**Table of calculated minimum direct gap and estimated Vickers hardness for crystals that contain aluminium**

Calculations with r2SCAN, carried out in VASP, provided the minimum direct gap and estimated Vickers hardness of the 11 crystals that contain aluminium given in the table.

```
crystal,structure,minimum direct gap (eV),estimated Vickers hardness (GPa)
AlIn2Sb3,P3m1,0.5,4
InAlSb2,P-4m2,0.9,4
Al3GaSb4,P-43m,1.0,5
Al4Sb3P,Pmm2,1.0,5
Al4SbAs3,Pmm2,1.2,6
Al4SbAs2P,P-42m,1.0,6
Al2AsP,R3m,2.6,7
Al3AsP2,I-4m2,2.2,8
Al4GaAs3N2,I-4m2,1.4,9
Al2GaInN4,P-4m2,2.2,15
AlGa2N3,I-4m2,2.9,18
```

In general, a larger minimum direct gap is accompanied by a higher estimated Vickers hardness. An exception to this trend is Al2AsP: its minimum direct gap is larger than that of Al4GaAs3N2 (2.6 eV vs 1.4 eV), yet its estimated Vickers hardness is lower (7 GPa vs 9 GPa). When the crystals are divided according to whether they contain nitrogen, the mean estimated Vickers hardness is 14 GPa for the 3 that do and 6 GPa for those that do not.